We calculate the transverse speed of sound, density and elastic constant C12 of 9 crystals of two elements with PET-OMAD-S, running UPET 0.3.1, and collect the results in this table.

```
crystal   structure  transverse speed of sound (km/s)  density (g/cm³)  C12 (GPa)
PdSi2      fluorite                              0.99            5.669        128
KNa2       P6_3/mmc                              1.27            1.009          5
HgPd3    Cu3Au type                              1.57           13.786        150
Ga6As          R-3m                              2.07            5.023         34
Sc2Ir        I4/mcm                              2.07            8.025         97
BaF2       fluorite                              2.11            4.989         49
Ta3Al         Pm-3n                              2.18           13.869         99
AgMo3        P4/mmm                              2.32           10.437        182
BeF2         P3_121                              3.10            2.292          6
```

At 182 GPa, the elastic constant C12 of AgMo3 is the highest in the table. KNa2 sits at the other end with 5 GPa. As a rule, though not without exceptions, the elastic constant C12 is higher where the density is higher. The tendency does not hold for Ta3Al and AgMo3. Although Ta3Al has a higher density (13.869 g/cm³, against 10.437 g/cm³ for AgMo3), its elastic constant C12 of 99 GPa is lower than the 182 GPa of AgMo3.